## Calculated work function and density of states near the Fermi level for single layers

This table covers 12 single layers. Their work function and density of states near the Fermi level come from r2SCAN+rVV10 calculations run in VASP 6.6.1. The geometries used here were relaxed with PBEsol in an earlier step.

| crystal | work function (eV) | DOS within 0.2 eV of the Fermi level (states/eV per atom) |
|---|---|---|
| NbWTe4 | 5.1 | 0.601 |
| TaWTe4 | 5.0 | 0.594 |
| ReMoS4 | 4.6 | 0.471 |
| TaMoS4 | 6.1 | 0.403 |
| ReMoTe4 | 4.5 | 0.331 |
| ReWTe4 | 4.3 | 0.319 |
| CuTe | 4.5 | 0.308 |
| VWTe4 | 5.0 | 0.286 |
| TiSe2 | 5.4 | 0.254 |
| Zn2TeSe | 4.7 | 0.247 |
| TaNbPdS6 | 5.6 | 0.154 |
| Zr2Sn2Se7S | 6.0 | 0.131 |

TaMoS4 has the largest work function, 6.1 eV, while ReWTe4 has the smallest, 4.3 eV. Sorting by the work function leaves the density of states near the Fermi level without a clear pattern.